## Crystals of three elements: density, formation energy, volume per atom and maximum atomic spin moment

We calculate the density, formation energy, volume per atom and maximum atomic spin moment of 16 crystals of three elements. We use PBEsol and run the calculations in the unnamed plane-wave code. The table below shows the results.

| crystal | structure | density (g/cm³) | formation energy (eV/atom) | volume per atom (Å³) | max. spin moment of an atom (μB) |
|---|---|---|---|---|---|
| Ti3VS8 | Immm | 3.40 | -1.1406 | 18.350 | 0.096 |
| Ti3NbO8 | Cmmm | 5.39 | -2.7875 | 9.366 | 0.177 |
| NdSiO | R-3m | 5.74 | -2.1205 | 18.151 | 2.901 |
| Ti3CrN4 | Pm-3m | 5.74 | -1.5802 | 9.091 | 1.914 |
| GdSiO | R-3m | 6.42 | -2.2151 | 17.348 | 6.724 |
| Cd5NiO6 | P31m | 6.54 | -0.9008 | 15.169 | 1.536 |
| Cd5CuO6 | P31m | 6.57 | -0.8714 | 15.200 | 0.561 |
| Nd2CuO4 | I4/mmm | 7.76 | -2.6646 | 12.710 | 2.750 |
| Nd2NiO4 | I4/mmm | 7.87 | -2.6918 | 12.402 | 2.701 |
| Gd2CuO4 | I4/mmm | 8.39 | -2.7112 | 12.499 | 6.769 |
| ErWO4 | Cmmm | 8.94 | -2.6174 | 12.850 | 2.650 |
| Er3InN | Pm-3m | 9.72 | -1.0593 | 21.538 | 2.557 |
| Mn3Ni2Pt | Pmma | 10.35 | -0.0190 | 12.764 | 3.532 |
| Fe3Ni2Pt | Pmma | 11.37 | -0.0987 | 11.689 | 2.756 |
| UWB4 | Cmmm | 12.56 | -0.5119 | 10.245 | 0.485 |
| CrPt2W5 | P-4m2 | 18.78 | 0.0035 | 15.043 | 0.784 |

Ti3VS8 shows the smallest maximum atomic spin moment, 0.096 μB. Gd2CuO4 shows the largest, 6.769 μB. We find no clear link between the density and the maximum atomic spin moment in these crystals. The 3 crystals that contain titanium have a mean maximum atomic spin moment of 0.729 μB. The others have a mean of 2.824 μB.